### Computed estimated Vickers hardness and mean nearest-neighbour distance for crystals that contain arsenic

This table holds calculated estimated Vickers hardness and mean nearest-neighbour distance for 7 crystals that contain arsenic, obtained with PET-OMAD-S in UPET 0.3.1.

```
crystal	estimated Vickers hardness (GPa)	mean nearest-neighbour distance (Å)
AlGa2InAs2N2 (Cm)	7.01	2.1090
In6AsPN4 (P3m1)	4.81	2.2446
Ga3SbAs2 (Imm2)	5.45	2.4820
Al3In2As5 (R3m)	4.47	2.4894
Al3SbAs2 (Cm)	4.96	2.4921
AlInAs2 (R3m)	4.33	2.5010
Al2GaIn3As6 (P3m1)	4.35	2.5202
```

On the whole, the mean nearest-neighbour distance fell as the estimated Vickers hardness rose, though not in every case. One exception was Ga3SbAs2: its estimated Vickers hardness was higher than that of In6AsPN4 (5.45 GPa against 4.81 GPa), yet its mean nearest-neighbour distance was larger (2.4820 Å against 2.2446 Å). The smallest mean nearest-neighbour distance in the table belonged to AlGa2InAs2N2 (2.1090 Å), the largest to Al2GaIn3As6 (2.5202 Å).